Crystals of space group Amm2: computed Young's modulus, transverse speed of sound and volume per atom

Calculations with PET-OMAD-S in UPET were carried out for 7 crystals of space group Amm2, and the resulting Young's modulus, transverse speed of sound and volume per atom are collected in the table.

| crystal | Young's modulus (GPa) | transverse speed of sound (km/s) | volume per atom (Å³) |
|---|---|---|---|
| ScZr3B2C4 | 244 | 4.2 | 11.6 |
| Ti2NbCN2 | 396 | 5.0 | 9.9 |
| NbW2CN2 | 468 | 3.7 | 10.4 |
| Sc3CuAu2Si3 | 171 | 3.0 | 16.3 |
| In7Au4Sb | 34 | 1.1 | 23.6 |
| La2SiGe | 60 | 1.9 | 25.7 |
| Ga2In2SbP3 | 77 | 2.5 | 24.7 |

The smallest volume per atom is obtained for Ti2NbCN2 (9.9 Å³) and the largest volume per atom for La2SiGe (25.7 Å³). Where a crystal has a higher transverse speed of sound than another, its volume per atom is in most cases smaller. An exception is found for ScZr3B2C4 and NbW2CN2: ScZr3B2C4 has the higher transverse speed of sound of the two (4.2 km/s against 3.7 km/s), yet its volume per atom is larger (11.6 Å³ against 10.4 Å³).